**Crystals that contain tin: computed volume per atom and density**

Using MACE at the MACE-MPA-0 level, we obtain the volume per atom and density of 12 crystals that contain tin, listed in the table. The mean atomic mass does not come from the calculations. It follows from the formula.

| crystal | structure | volume per atom (Å³) | mean atomic mass (u) | density (g/cm³) |
|---|---|---|---|---|
| HoAuSn | half-Heusler | 25.168 | 160.20 | 10.57 |
| Ag4Sn | Ccce | 21.170 | 110.04 | 8.63 |
| BaSr2Sn3O9 | Cmmm | 14.128 | 54.18 | 6.37 |
| CdSnO2 | I4mm | 18.796 | 65.78 | 5.81 |
| Zn4Si2GeSnO12 | R3 | 10.263 | 35.05 | 5.67 |
| GeSnO4 | Pmma | 12.603 | 42.56 | 5.61 |
| ZrGe2SnO6 | P4/mmm | 13.795 | 45.12 | 5.43 |
| Cu2HgSnS4 | I-42m | 21.962 | 71.83 | 5.43 |
| ZrSi2SnO8 | Pmmm | 10.625 | 32.84 | 5.13 |
| Ca2ZrSnO6 | P4/mmm | 13.942 | 38.61 | 4.60 |
| MgCdSi4Sn2O12 | C2 | 12.716 | 33.92 | 4.43 |
| Si8GeSn2C5 | P3m1 | 14.812 | 37.17 | 4.17 |

Crystals with a larger volume per atom mostly have a higher mean atomic mass as well. Si8GeSn2C5 departs from this tendency. Its volume per atom is larger than that of ZrGe2SnO6 (14.812 Å³ against 13.795 Å³), but its mean atomic mass is lower (37.17 u against 45.12 u). The volume per atom is largest for HoAuSn, at 25.168 Å³, and smallest for Zn4Si2GeSnO12, at 10.263 Å³.